### Band gap and density of crystals of space group P6_3/mmc that contain oxygen: calculated values

Please find below the band gap and density of 10 crystals of space group P6_3/mmc that contain oxygen, which I calculated with PBE in VASP 6.6.1.

| crystal | band gap (eV) | density (g/cm³) |
|---|---|---|
| TlAuO2 | 0.000 | 10.491 |
| HgBiO2 | 0.000 | 9.050 |
| LaCrO3 | 0.000 | 5.545 |
| Zn4AlInO7 | 1.212 | 5.482 |
| TlCuO2 | 0.000 | 7.729 |
| AlGaO3 | 2.631 | 4.753 |
| Ba3CaNb2O9 | 3.222 | 5.436 |
| YAgO2 | 2.507 | 5.649 |
| SnO2 | 1.379 | 2.825 |
| Cs3ClO | 1.741 | 3.851 |

The band gap and the density tend to move in opposite directions: crystals with a larger band gap mostly show a lower density. An exception can be seen in Ba3CaNb2O9, whose band gap (3.222 eV) is larger than that of SnO2 (1.379 eV), while its density (5.436 g/cm³) is higher than that of SnO2 (2.825 g/cm³). The highest density belongs to TlAuO2 (10.491 g/cm³), and the lowest density to SnO2 (2.825 g/cm³). PBE usually gives volumes slightly larger than measured, and so densities that are slightly too low.